**Results for crystals of space group Imm2 that contain phosphorus: band gap, lattice parameter a and density of states near the Fermi level**

For 6 crystals of space group Imm2 that contain phosphorus, we calculated the band gap, lattice parameter a and density of states near the Fermi level with PBE, using Quantum ESPRESSO. The results are collected in the following table.

| crystal | band gap (eV) | a (Å) | DOS within 0.2 eV of the Fermi level (states/eV per atom) |
|---|---|---|---|
| Ga2SbAsP2 | 0.00 | 3.92 | 0.15 |
| Nb2AsP | 0.00 | 3.39 | 0.18 |
| Ta2AsP | 0.00 | 3.38 | 0.14 |
| TaNbP2 | 0.00 | 3.32 | 0.18 |
| TiNbP2 | 0.00 | 3.32 | 0.96 |
| HfMoP2 | 0.00 | 3.26 | 0.20 |

On the whole, a larger lattice parameter a tends to come with a lower density of states near the Fermi level. This does not hold for Ga2SbAsP2 and Ta2AsP. The lattice parameter a of Ga2SbAsP2 is larger (3.92 Å against 3.38 Å), but its density of states near the Fermi level of 0.15 states/eV per atom is higher than the 0.14 states/eV per atom of Ta2AsP.

The largest lattice parameter a in the table belongs to Ga2SbAsP2, with 3.92 Å, and the smallest to HfMoP2, with 3.26 Å. The mean lattice parameter a is 3.56 Å for the 3 crystals that contain arsenic and 3.30 Å for all others.